### Films that contain cadmium: surface energy, mean nearest-neighbour distance and band gap

This table gives 14 films that contain cadmium and their surface energy, mean nearest-neighbour distance and band gap. All values come from LDA calculations run in VASP 6.6.1.

```
crystal          crystal structure    film  surface energy (J/m²)  mean nearest-neighbour distance (Å)  band gap (eV)
CdNiPt2(010)                  C2/m   4.1 Å                    2.1                                 2.56           0.00
CdO(001)                 rock salt   7.0 Å                    0.8                                 2.32           0.00
Mg3Cd(111)              Cu3Au type   5.0 Å                    0.7                                 3.06           0.00
ZnCdSb3I(010)                   Cc  10.0 Å                    0.6                                 2.70           0.31
CdSb(100)                     Pbca  12.8 Å                    0.5                                 2.76           0.58
CdS(001)                 rock salt  16.2 Å                    0.5                                 2.64           0.00
ZnCdHgS3(010)                 Imm2   7.9 Å                    0.5                                 2.36           1.24
Zn4CdSe5(100)                I-4m2   4.0 Å                    0.4                                 2.36           2.05
Zn2CdTe3(11-20)               P3m1   6.5 Å                    0.4                                 2.60           1.41
CdTe(110)              zinc blende  13.6 Å                    0.4                                 2.75           1.18
Cd2TeS(11-20)                 P3m1   8.6 Å                    0.3                                 2.53           1.50
CdPbTeSe(11-20)                R3m   4.2 Å                    0.3                                 2.68           1.26
HgCdTe2(11-20)                P3m1   4.5 Å                    0.3                                 2.71           1.88
CdHgAsI(11-20)                 R3m   6.7 Å                    0.2                                 2.60           1.47
```

Knowing the mean nearest-neighbour distance of a crystal in this table says little about its band gap.